The table holds density and mean nearest-neighbour distance for 13 crystals that contain phosphorus. The values come from PET-OMAD-S calculations run in UPET 0.3.1. The formula alone determines the mean atomic mass given in the table.

```
crystal	density (g/cm³)	mean atomic mass (u)	mean nearest-neighbour distance (Å)
YScP2O8 (I-4m2)	4.0	27	1.6644
Na4TiP2O9 (Cmme)	2.8	22	1.7805
Ga4PN3 (P3m1)	5.5	44	1.9935
Ga3InB2P6 (P-4m2)	4.2	44	2.2074
AlP (R-3m)	2.3	29	2.3030
NbP2 (C2/m)	5.5	52	2.4517
Ga3Sb4As2P5 (R3m)	4.4	71	2.4896
GaTlAsP (P3m1)	6.3	95	2.4905
In4As3P (Pmm2)	5.4	89	2.5937
SrTaP2I (Ima2)	5.8	91	2.6107
Zn2PI (P-6m2)	5.8	72	2.6169
MgHfP2 (R-3m)	6.0	66	2.6228
In3Sb2P (P3m1)	5.5	103	2.6808
```

Mean nearest-neighbour distance ranges from 1.6644 Å for YScP2O8 to 2.6808 Å for In3Sb2P. The tendency is clear but not strict: a larger mean nearest-neighbour distance usually means a higher mean atomic mass. MgHfP2 and GaTlAsP do not fit. The mean nearest-neighbour distance is larger for MgHfP2 (2.6228 Å against 2.4905 Å), while the mean atomic mass of MgHfP2 is lower (66 u against 95 u). The mean nearest-neighbour distance hardly separates NbP2 (2.4517 Å) from GaTlAsP (2.4905 Å). Their mean atomic mass does: 52 u against 95 u.